Using r2SCAN as implemented in VASP, we obtain the electron affinity, ionisation energy and band gap of 11 films with (110) faces, shown in the table. The calculations start from structures relaxed with PBE.

| crystal | crystal structure | film | electron affinity (eV) | ionisation energy (eV) | band gap (eV) |
|---|---|---|---|---|---|
| InBi(110) | – | 10 Å, Bi at the surface | 3.99 | 4.313 | 0.325 |
| SiGe(110) | zinc blende | 15.8 Å, H-capped | 3.46 | 4.611 | 1.150 |
| InSb(110) | – | 9 Å, Sb at the surface | 3.85 | 4.817 | 0.970 |
| PbTe(110) | rock salt | 4.6 Å | 3.55 | 4.956 | 1.402 |
| Na2HgO2(110) | I4/mmm | 9.8 Å | 2.82 | 5.052 | 2.234 |
| GaP(110) | zinc blende | 5.8 Å | 4.92 | 5.650 | 0.729 |
| TiO2(110) | I4_1/amd | 6.7 Å | 4.29 | 6.836 | 2.551 |
| Mg2As2O7(110) | C2/m | 5.2 Å | 4.29 | 8.046 | 3.759 |
| HfSiO4(110) | I4_1/amd | 9.4 Å | 3.34 | 8.264 | 4.923 |
| SrCa2F6(110) | – | 10 Å, F at the surface | 1.02 | 8.290 | 7.271 |
| SiO2(110) | I-4 | 6.3 Å | 4.51 | 8.479 | 3.967 |

The largest band gap belongs to SrCa2F6(110), with 7.271 eV. At the other end, the band gap of InBi(110) is smallest, with 0.325 eV. The band gap mostly increases along with the ionisation energy: a higher ionisation energy usually comes with a larger band gap. The tendency does not hold for GaP(110) and SiGe(110). With an ionisation energy of 5.650 eV, GaP(110) exceeds SiGe(110) (4.611 eV) in this respect, but its band gap of 0.729 eV is smaller than that of SiGe(110), which is 1.150 eV.